A look at estimated Vickers hardness, transverse speed of sound and linear thermal expansion coefficient at 300 K in crystals of space group Imm2 that contain phosphorus

For 11 crystals of space group Imm2 that contain phosphorus, we calculated the estimated Vickers hardness, transverse speed of sound and linear thermal expansion coefficient at 300 K with PET-OMAD-S, using UPET, and gathered the results in the table.

| crystal | estimated Vickers hardness (GPa) | transverse speed of sound (km/s) | linear thermal expansion at 300 K (×10⁻⁶/K) |
|---|---|---|---|
| B3PN2 | 32.33 | 8.033 | 2 |
| AlB2P3 | 12.90 | 5.543 | 5 |
| Al2BP3 | 8.58 | 4.724 | 3 |
| Al3AsP2 | 6.05 | 3.755 | 3 |
| Al2InP3 | 5.52 | 3.328 | 4 |
| AlGaInP3 | 5.49 | 3.073 | 3 |
| Ga3AsP2 | 6.41 | 3.045 | 5 |
| AlIn2P3 | 4.96 | 2.831 | 4 |
| Ga3Sb2P | 4.86 | 2.467 | 7 |
| In3AsP2 | 4.44 | 2.409 | 4 |
| In3Sb2P | 3.19 | 1.962 | 5 |

Of all the crystals here, B3PN2 has the highest estimated Vickers hardness (32.33 GPa) and In3Sb2P the lowest (3.19 GPa). Look down the table and a trend appears: crystals whose estimated Vickers hardness is higher usually have a transverse speed of sound that is higher.

Ga3AsP2 and Al2InP3 go against this trend. Ga3AsP2 has the higher estimated Vickers hardness (6.41 GPa against 5.52 GPa), yet its transverse speed of sound is lower, at 3.045 km/s against 3.328 km/s. The series Al3AsP2 6.05 GPa, Ga3AsP2 6.41 GPa, In3AsP2 4.44 GPa shows no steady trend in estimated Vickers hardness down the group. Among the 3 crystals that contain boron, the mean estimated Vickers hardness is 17.94 GPa. The remaining crystals average 5.12 GPa.